Here we collect the outward shift of the neighbours and defect formation energy of 20 aluminium vacancies in crystals that contain phosphorus. The values come from calculations with MACE-MPA-0, run in MACE.

```
crystal	crystal structure	defect	mean outward shift of neighbours (Å)	defect formation energy (eV)
Al3Ga2InP6	Cm	Al vacancy (site 3 of 3), cell of 35 atoms	-0.6	3.38
Al2AsP	P3m1	Al vacancy (next to 3 As and 1 P), cell of 35 atoms	-0.4	3.82
AlBP2	R3m	Al vacancy, cell of 27 atoms	-0.3	1.17
AlGa2AsP2	P3m1	Al vacancy, cell of 23 atoms	-0.3	3.16
Al6As5P	P3m1	Al vacancy (site 1 of 6), cell of 35 atoms	-0.3	3.63
Al3As2P	Imm2	Al vacancy (next to 2 As and 2 P), cell of 29 atoms	-0.2	3.71
Al5Sb2P3	I-4m2	Al vacancy (site 1 of 3), cell of 29 atoms	-0.2	2.11
Al2In2AsP3	Amm2	Al vacancy (next to 2 As and 2 P), cell of 31 atoms	-0.2	3.40
Al6GaBP8	P-42m	Al vacancy (site 2 of 3), cell of 31 atoms	-0.2	3.30
Al5GaAs4P2	Cm	Al vacancy (site 2 of 3), cell of 35 atoms	-0.2	3.35
Al2Ga2AsP3	Pmm2	Al vacancy, cell of 31 atoms	-0.2	3.31
Al3Ga2InAs2P4	P1	Al vacancy (site 3 of 3), cell of 35 atoms	-0.1	3.05
Al3InP4	I-42m	Al vacancy (site 2 of 2), cell of 31 atoms	-0.1	3.99
Al3GaP4	P-43m	Al vacancy, cell of 31 atoms	-0.1	3.34
AlP	zinc blende	Al vacancy, cell of 53 atoms	-0.1	1.92
AlIn3AsP3	R3m	Al vacancy, cell of 31 atoms	-0.1	3.32
Al2Ga6AsP7	P3m1	Al vacancy (next to 4 P), cell of 47 atoms	-0.1	3.75
Al2GaAsP2	P3m1	Al vacancy (next to 4 P), cell of 23 atoms	-0.1	3.80
AlGa3AsP3	P3m1	Al vacancy, cell of 31 atoms	-0.1	3.78
Al2GaP3	Cm	Al vacancy (site 4 of 4), cell of 23 atoms	0.3	3.57
```

The defect formation energy and the outward shift of the neighbours appear unrelated in this table. The mean defect formation energy is 3.51 eV for the 12 crystals that contain arsenic. It is 2.85 eV for the remaining ones.

The Al vacancy in Al3Ga2InP6 and the Al vacancy in AlIn3AsP3 match closely in defect formation energy (3.38 eV, 3.32 eV). Yet the outward shift of the neighbours of the Al vacancy in Al3Ga2InP6 is -0.6 Å, while that of the Al vacancy in AlIn3AsP3 is -0.1 Å. The Al vacancy in Al3InP4 has the highest defect formation energy in the table, 3.99 eV. The Al vacancy in AlBP2 has the lowest, 1.17 eV. The defect energies assume neutral defects. Atoms are exchanged with the pure elements.